For 10 point defects in crystals that contain carbon, outward shift of the neighbours, defect formation energy and maximum shift of a host atom were calculated with PET-OMAD-S using UPET and are tabulated below.

```
crystal	crystal structure	defect	mean outward shift of neighbours (Å)	defect formation energy (eV)	max. shift of a host atom (Å)
Nb2WCN2	P3m1	C vacancy, cell of 23 atoms	0.01	2.35	0.02
Ti5CN4	C2/m	C-on-N antisite (site 2 of 2), cell of 30 atoms	-0.02	1.84	0.03
Ti3AlC	Pm-3m	C vacancy, cell of 34 atoms	-0.04	2.37	0.04
TiMoC	P3m1	C vacancy, cell of 26 atoms	0.04	2.37	0.10
Hf3CN2	C2/m	Hf vacancy (site 1 of 4), cell of 23 atoms	0.08	4.50	0.10
NbSiC2	P6_3mc	C vacancy (next to 3 Nb and 1 Si), cell of 31 atoms	-0.09	0.82	0.13
NbSi2C3	P3m1	C-on-Si antisite (site 1 of 2), cell of 24 atoms	-0.22	3.82	0.33
Si4GeC3	Pmm2	Ge vacancy, cell of 31 atoms	-0.22	0.22	0.40
TaSiC2	P6_3mc	C vacancy (3-fold site), cell of 31 atoms	-0.04	1.29	0.40
Si5Ge6C	P3m1	Ge vacancy (site 2 of 6), cell of 35 atoms	-0.45	1.98	0.52
```

A larger maximum shift of a host atom tends to go with a smaller outward shift of the neighbours, with some exceptions. The Hf vacancy in Hf3CN2 is an exception: its maximum shift of a host atom is larger than that of the C-on-N antisite in Ti5CN4 (0.10 Å against 0.03 Å), yet its outward shift of the neighbours is larger (0.08 Å against -0.02 Å). Mean maximum shift of a host atom: 0.36 Å for the 5 crystals that contain silicon, 0.06 Å for the rest. The maximum shift of a host atom is largest for the Ge vacancy in Si5Ge6C (0.52 Å) and smallest for the C vacancy in Nb2WCN2 (0.02 Å). Defect energies are for neutral defects, with atoms exchanged with the pure elements.